**Calculated density and volume per atom of crystals of space group R-3m that contain manganese**

For 7 crystals of space group R-3m that contain manganese, I calculated the density and volume per atom with PBEsol as implemented in CP2K 2026.2. The results are collected in the following table. The column with the mean atomic mass is determined by the formula of each crystal rather than by the calculations.

```
crystal,density (g/cm³),volume per atom (Å³),mean atomic mass (u)
MnS,4.51,16.0,43.5
Sr3Mn2O8,4.66,13.7,38.5
Mn2SeS,5.21,17.6,55.2
Mn3BiO8,5.44,12.8,41.8
Mn2SeO,6.02,14.1,51.2
MnCdSe2,6.40,21.1,81.3
NbMn,8.53,14.4,73.9
```

- I obtain the largest volume per atom for MnCdSe2, with 21.1 Å³, and the smallest for Mn3BiO8, with 12.8 Å³.
- In general, the volume per atom is larger where the mean atomic mass is higher, though not in every case.
- This does not hold for Mn3BiO8 and Sr3Mn2O8. Although the mean atomic mass of Mn3BiO8 is higher (41.8 u compared with 38.5 u), its volume per atom of 12.8 Å³ is smaller than the 13.7 Å³ of Sr3Mn2O8.
- I find a mean volume per atom of 13.5 Å³ for the 3 crystals that contain oxygen, and 17.3 Å³ for the rest.